Calculated with r2SCAN in VASP, the distance to the site's neighbours and density of states near the Fermi level of 17 point defects in crystals that contain iridium are set out below.

```
crystal	crystal structure	defect	mean distance to neighbours (Å)	DOS within 0.4 eV of the Fermi level (states/eV per atom)
Y5Ir3	P4/ncc	Sc-doped, cell of 32 atoms	3.0819	0.63
Ti3Ir2W3	Pmm2	8.33% Ta	2.9177	0.66
TaAl4Ir5	P4/mmm	Nb-doped, cell of 40 atoms	2.8682	0.19
Ta2NbIr	Heusler	Ti-doped, cell of 32 atoms	2.7853	0.48
SrIr2	cubic Laves	Cu-doped, cell of 24 atoms	2.7530	0.78
Ir	fcc	Pt-doped, cell of 27 atoms	2.7483	0.88
PtIrSiGe	Pm	25% Zn, −1.5% biaxial strain in the (001) plane	2.6773	0.26
IrSn2	fluorite	12.5% Ge	2.6555	0.43
LaIrSi3	I4mm	6.67% Al	2.6332	0.29
Al3Ir	P6_3/mmc	25% Co	2.6120	0.20
Cr3Ir	Pm-3n	Pt-doped, cell of 32 atoms	2.5997	1.32
Ir3Si	I4/mcm	12.5% Ge	2.5608	0.55
BaIr2P2	I4/mmm	25% As	2.5102	0.40
LiBeCuIr	F-43m	Zn-doped, cell of 32 atoms	2.4490	0.23
Ir3RuO8	Cmmm	Nb-doped, cell of 24 atoms	1.9824	0.42
HfIrRu2O8	Immm	N-doped, cell of 24 atoms	1.9810	0.55
IrO2	Pa-3	12.5% Al	1.9421	0.57
```

In this table the distance to the site's neighbours and the density of states near the Fermi level show no clear relation.